# Calculated maximum atomic spin moment and maximum gap near the Fermi level of point defects in crystals that contain hafnium

The table below collects the maximum atomic spin moment and maximum gap near the Fermi level of 10 point defects in crystals that contain hafnium, all of them calculated with r2SCAN+rVV10 in VASP 6.6.1. It should be said that the structures were not relaxed in these calculations but had been relaxed beforehand with PBE.

```
crystal    crystal structure                                      defect  max. spin moment of an atom (μB)  max. gap near the Fermi level (eV)
Y2Hf2O7                Fd-3m                  In-doped, cell of 44 atoms                              0.12                               3.701
ZrHfTi2O8               Imm2                  Nb-doped, cell of 36 atoms                              0.26                               2.691
Hf3Ge3N8                  R3                   C-doped, cell of 28 atoms                              0.44                               1.401
Li8HfO6                  R-3                                     8.33% N                              0.55                               3.501
Hf3GeO8                P-43m                Hf vacancy, cell of 23 atoms                              0.59                               4.171
Hf2GeSnO8               Cmm2  Hf vacancy (site 2 of 2), cell of 23 atoms                              0.65                               1.768
ZrHfO4                 P-4m2                Zr vacancy, cell of 23 atoms                              0.66                               3.028
HfSiGe2O8                 P2  Ge vacancy (site 2 of 2), cell of 23 atoms                              0.66                               2.518
HfO2                  P2_1/c                                      25% Nb                              0.82                               2.942
Hf2TiVO8                  Pm                  Ta-doped, cell of 24 atoms                              1.39                               2.233
```

The maximum gap near the Fermi level and the maximum atomic spin moment of these crystals do not appear to be related in any clear way. The maximum gaps near the Fermi level range from 1.401 eV for C-doped Hf3Ge3N8 up to 4.171 eV for the Hf vacancy in Hf3GeO8.